### Lattice parameter b and lattice parameter a for a set of crystals of space group P2/m that contain nitrogen

Listed here are 14 crystals of space group P2/m that contain nitrogen together with their lattice parameter b and lattice parameter a, each obtained from a MACE-MPA-0 calculation in MACE.

```
crystal	b (Å)	a (Å)
HfTiCr2N4	3.0779	5.03
Zr4Hf4SiCN6	3.2872	5.75
ScAl5In2N8	3.0431	5.27
ZrTa2NbN4	3.1603	5.51
HfTiNb2N4	3.0983	5.34
YSc2AlN4	3.2109	5.54
Zr5TiV2C4N4	3.1907	5.52
ZrHfCN	3.2655	5.64
TiTa2NbN4	3.0553	5.28
HfTa2NbN4	3.1548	5.53
HfTiV2N4	3.0402	5.15
ScAlIn2N4	3.1994	5.54
ZrTi7N8	3.0382	5.26
LuSc2InN4	3.2714	5.61
```

- Where the lattice parameter a is larger, the lattice parameter b is mostly larger as well.
- ScAl5In2N8 goes against this trend. Its lattice parameter a is larger than that of HfTiCr2N4, 5.27 Å against 5.03 Å. Yet its lattice parameter b is smaller, 3.0431 Å against 3.0779 Å.
- Moving one element down its group gives the series TiTa2NbN4 5.28 Å, ZrTa2NbN4 5.51 Å, HfTa2NbN4 5.53 Å, and along it the lattice parameter a grows with each step.

The calculations say nothing about whether all of these crystals can be made. A number of them are known only in theory.